### Mean nearest-neighbour distance, density and formation energy of crystals of three elements

This table holds the mean nearest-neighbour distance, density and formation energy of 15 crystals of three elements. The numbers come from LDA calculations run in VASP. The mean atomic mass is not a calculated result. It follows from the formula.

\begin{tabular}{lrrrr}
\hline
crystal & mean nearest-neighbour distance (Å) & mean atomic mass (u) & density (g/cm³) & formation energy (eV/atom) \\
\hline
AlCuIr2 (P4/mmm) & 2.5547 & 119 & 15.4 & -0.377 \\
CuPd2Sn (Heusler) & 2.6757 & 99 & 11.1 & -0.411 \\
Hf3TiO8 (Amm2) & 1.9922 & 59 & 9.6 & -3.801 \\
Ta4TeSe7 (P3m1) & 2.5892 & 117 & 9.2 & -0.764 \\
TaWS4 (P-6m2) & 2.4192 & 82 & 7.7 & -1.108 \\
NiPdSi2 (Pmn2\_1) & 2.3189 & 55 & 7.0 & -0.569 \\
ZnSnN2 (P3m1) & 2.0208 & 53 & 6.7 & -0.133 \\
Ti2AlGa (Pmm2) & 2.7432 & 48 & 5.3 & -0.491 \\
Al2BiAs (R3m) & 2.5225 & 84 & 5.3 & -0.130 \\
SiGe3Sn2 (P3m1) & 2.5301 & 81 & 5.2 & 0.084 \\
AlGa4As5 (R3m) & 2.4314 & 68 & 5.1 & -0.346 \\
YAl3N4 (Pmmm) & 2.0597 & 28 & 4.8 & -1.473 \\
ScTiO3 (R3c) & 1.9766 & 28 & 4.4 & -3.600 \\
Si2GeC (P-4m2) & 2.0526 & 35 & 4.0 & 0.295 \\
NaICl2 (R-3m) & 2.6801 & 55 & 3.4 & -1.091 \\
\hline
\end{tabular}

Plot formation energy against mean atomic mass for these crystals. The points show no clear pattern. The mean formation energy is −2.631 eV/atom for the 3 crystals that contain titanium. It is −0.502 eV/atom for the remaining crystals.